### Computed lattice parameter a, density and formation energy across crystals with the rutile structure

Using SevenNet 0.13.0 with SevenNet-0, we calculated the lattice parameter a, density and formation energy of 9 crystals with the rutile structure. The results are tabulated here. The formula alone determines the mean atomic mass listed in the table.

| crystal | a (Å) | mean atomic mass (u) | density (g/cm³) | formation energy (eV/atom) |
|---|---|---|---|---|
| IrSe2 | 5.65 | 116.7 | 9.322 | -0.1970 |
| IrS2 | 5.31 | 85.4 | 8.080 | -0.3181 |
| PbO2 | 5.07 | 79.7 | 8.964 | -0.8636 |
| TeO2 | 5.09 | 53.2 | 5.982 | -0.8671 |
| NbS2 | 6.07 | 52.3 | 4.148 | -0.8108 |
| SbO2 | 4.96 | 51.3 | 6.202 | -1.2656 |
| ZrO2 | 4.94 | 41.1 | 5.109 | -3.3335 |
| Ti2N | 4.96 | 36.6 | 4.882 | -1.4047 |
| TiO2 | 4.65 | 26.6 | 4.131 | -3.0586 |

- A higher formation energy mostly goes with a larger lattice parameter a, though not in every case.
- For IrSe2 and NbS2, the trend is reversed: -0.1970 eV/atom against -0.8108 eV/atom in formation energy, but 5.65 Å against 6.07 Å in lattice parameter a, so the lattice parameter a of IrSe2 is smaller.
- The largest lattice parameter a in the table belongs to NbS2 (6.07 Å), the smallest to TiO2 (4.65 Å).
- A mean lattice parameter a of 4.94 Å is found for the 5 crystals that contain oxygen. The remaining crystals average 5.50 Å.